### Computed band gaps across crystals of three elements

I run LC-ωPBE calculations in VASP 6.6.1 for 11 crystals of three elements, and the table shows the resulting band gaps. The structures come from an earlier relaxation with HSE06, not with the method used here. I include the mean atomic mass for comparison, but it comes straight from the formula, not from the calculations.

\begin{tabular}{lrr}
\hline
crystal & band gap (eV) & mean atomic mass (u) \\
\hline
ZnGeO3 (R3c) & 9.35 & 37 \\
SrSnO3 (Imma) & 9.04 & 51 \\
ZnPb4Te5 (C2/m) & 4.43 & 153 \\
SnPb5Te6 (C2/m) & 4.55 & 160 \\
MgSiO3 (Cmcm) & 13.17 & 20 \\
MgGeSb2 (I-42d) & 5.06 & 85 \\
SnPb5Se6 (C2/m) & 4.30 & 136 \\
BaSr3O4 (Pm-3m) & 9.26 & 58 \\
SnPb5S6 (C2/m) & 4.53 & 112 \\
Ag2GeS3 (Cmc2\_1) & 6.91 & 64 \\
HgPb4Te5 (C2/m) & 4.61 & 167 \\
\hline
\end{tabular}

I see a tendency for the band gap to be smaller in crystals whose mean atomic mass is higher. Against this tendency, HgPb4Te5 has a higher mean atomic mass than SnPb5Se6 (167 u against 136 u) and yet a larger band gap (4.61 eV against 4.30 eV). The series SnPb5S6 4.53 eV, SnPb5Se6 4.30 eV, SnPb5Te6 4.55 eV changes one element down a group, yet the band gap goes up at some steps and down at others.